The band gap on the k-point mesh and maximum atomic spin moment of crystals of space group Pmm2 that contain oxygen

Calculations with PBE+U in VASP 6.6.1 gave the band gap on the k-point mesh and maximum atomic spin moment of 10 crystals of space group Pmm2 that contain oxygen. These values are collected in the table. Zero stands for any gap under 0.1 eV.

| crystal | gap on the k-point mesh (eV) | max. spin moment of an atom (μB) |
|---|---|---|
| La3GdCl4O4 | 4.2 | 6.84 |
| Fe9Ni3O16 | 1.7 | 4.29 |
| ZnFe8Ni3O16 | 2.2 | 4.29 |
| Zn3Cr8FeO16 | 2.4 | 3.72 |
| Sr3Mn2SbO8 | 0.0 | 3.66 |
| ZrMn4Pb5O15 | 0.0 | 3.33 |
| Mg5ZrCr4O15 | 0.7 | 2.12 |
| ZrCrPb2O6 | 0.9 | 2.11 |
| Sr2LaNi3O7 | 0.0 | 1.67 |
| Sr2LuNi3O7 | 0.0 | 1.66 |

The maximum atomic spin moment ranges from 1.66 μB for Sr2LuNi3O7 to 6.84 μB for La3GdCl4O4. Where the band gap on the k-point mesh is larger, the maximum atomic spin moment is mostly larger too. ZrCrPb2O6 is an exception. Its band gap on the k-point mesh is larger than that of Sr3Mn2SbO8, 0.9 eV against 0.0 eV. Yet its maximum atomic spin moment is smaller, 2.11 μB against 3.66 μB. 3 crystals in the table contain strontium. Their mean maximum atomic spin moment is 2.33 μB. The others average 3.81 μB.